## Densities of crystals of two elements

Using LDA in ABINIT, densities were calculated for 19 crystals of two elements, and the table gives the results. The mean atomic mass needs no calculation of the crystal, since the formula fixes it.

```
crystal               density (g/cm³)  mean atomic mass (u)
Mg2Ge (antifluorite)              3.2                    40
CaF2 (Pmc2_1)                     3.3                    26
SrCl2 (fluorite)                  3.4                    53
SiGe (wurtzite)                   4.0                    50
MgBr2 (CdI2 type)                 4.1                    61
SnS2 (P6_3mc)                     4.6                    61
InP (zinc blende)                 4.9                    73
SnS (Pnma)                        5.5                    75
ZnSe (zinc blende)                5.6                    72
ZnO (wurtzite)                    6.0                    41
GdP (rock salt)                   7.3                    94
NdSb (rock salt)                  7.3                   133
AlRh (CsCl type)                  8.4                    65
InBi (P4/nmm)                     9.5                   162
PtSe2 (CdI2 type)                10.1                   118
TiTa (Cmmm)                      11.5                   114
LuN (rock salt)                  12.2                    94
HfO2 (Pnma)                      12.4                    70
AlAu2 (I4/mmm)                   14.8                   140
```

With 14.8 g/cm³, AlAu2 has the highest density in the table, while Mg2Ge has the lowest, 3.2 g/cm³. In most cases, the density is higher where the mean atomic mass is higher. Compare NdSb with HfO2: NdSb has the higher mean atomic mass, 133 u against 70 u, and still its density (7.3 g/cm³) is lower than that of HfO2 (12.4 g/cm³). Comparing volumes per atom, 30.22 Å³ for NdSb and 9.41 Å³ for HfO2, shows why NdSb is the less dense crystal despite its heavier atoms. Density is mean atomic mass divided by volume per atom, and here the volume difference wins. Comparing SnS with AlRh gives a further exception: the mean atomic mass is higher for SnS (75 u) than for AlRh (65 u), but the density is lower for SnS (5.5 g/cm³) than for AlRh (8.4 g/cm³). In SnS the atoms are heavier than in AlRh, yet SnS is less dense. The larger volume per atom accounts for this: 22.60 Å³ for SnS against 12.79 Å³ for AlRh, and density is mean atomic mass over volume per atom.